The effective hole mass and minimum direct gap of 8 crystals that contain cadmium follow. They were calculated with GPAW, using SCAN. A relaxation with r2SCAN preceded these calculations.

```
crystal	hole mass (mₑ)	minimum direct gap (eV)
CaMg2CdS4 (Cm)	1.67	3.04
CaMg2CdO4 (Cm)	2.53	2.36
CdZnS2 (P-4m2)	0.37	1.82
MgCdSe2 (P3m1)	0.50	1.71
CdPbSeS (P3m1)	0.52	1.13
ZnCdTe2 (P3m1)	0.23	1.00
Cd4TeSe3 (Cm)	0.21	0.68
ZnCdO2 (P3m1)	0.25	0.33
```

CaMg2CdS4 has the largest minimum direct gap in the table, 3.04 eV. ZnCdO2 has the smallest minimum direct gap, 0.33 eV. As a rule, the effective hole mass is larger where the minimum direct gap is larger. The rule is not strict. Compare CdZnS2 and CdPbSeS. The minimum direct gap of CdZnS2 is larger: 1.82 eV against 1.13 eV. But its effective hole mass is smaller: 0.37 mₑ against 0.52 mₑ.